## Calculated effective hole mass, effective electron mass and band gap of crystals of space group P4mm

This table shows the effective hole mass, effective electron mass and band gap of 6 crystals of space group P4mm. None of the values is measured: all were calculated in GPAW with r2SCAN. These calculations start from structures that had been relaxed with rev-vdW-DF2, not with the method used for the values themselves.

```
crystal	hole mass (mₑ)	electron mass (mₑ)	band gap (eV)
Ge4TeSe3	0.086	0.18	0.4
Pb4TeSe3	0.169	0.20	0.5
LiBiO2	0.854	0.50	1.8
LiPO2	0.924	0.56	0.9
LiSbO2	0.997	0.59	1.6
LiAsO2	1.255	0.46	1.5
```

There is a tendency in the table for the effective electron mass to be larger where the band gap is larger. We should not read too much into this tendency. For LiBiO2 the band gap is 1.8 eV and for LiPO2 it is 0.9 eV, so LiBiO2 has the larger band gap. Its effective electron mass, however, is smaller, at 0.50 mₑ against 0.56 mₑ. The series LiPO2 0.9 eV, LiAsO2 1.5 eV, LiSbO2 1.6 eV, LiBiO2 1.8 eV differs in a single element, taken further down the same group each time. Along it the band gap grows at every step. Of all the crystals listed, LiBiO2 has the largest band gap, at 1.8 eV. The smallest band gap belongs to Ge4TeSe3, at 0.4 eV.